For 12 crystals that contain sulfur, the table gives the band gaps as calculated with PBE in GPAW. The calculations use structures previously relaxed with PBEsol. The mean atomic mass follows from the formula and is not a calculated result.

| crystal | structure | mean atomic mass (u) | band gap (eV) |
|---|---|---|---|
| Zr2HfS6 | P-3m1 | 61 | 0.00 |
| Ag2S | Pn-3m | 83 | 1.72 |
| Zn2Be2Te2SeS | P3m1 | 64 | 1.06 |
| Zn3CdS4 | Amm2 | 55 | 1.88 |
| MoSn3S8 | R-3m | 59 | 0.00 |
| Mg3CdHgSe4S | Pm | 73 | 0.80 |
| CdHg3TeS3 | Pmm2 | 117 | 0.00 |
| Zn4CdS5 | P3m1 | 53 | 1.52 |
| Ge2TeS | Cm | 76 | 0.47 |
| SiS2 | rutile | 31 | 0.00 |
| HgSnS2 | P4/mmm | 96 | 0.00 |
| MgCdHgS3 | P3m1 | 72 | 0.79 |

For the 3 crystals that contain zinc, the mean band gap is 1.49 eV, compared with 0.42 eV for the rest. The data show no clear connection between the mean atomic mass and the band gap.

With PBE, band gaps usually come out smaller than in measurements.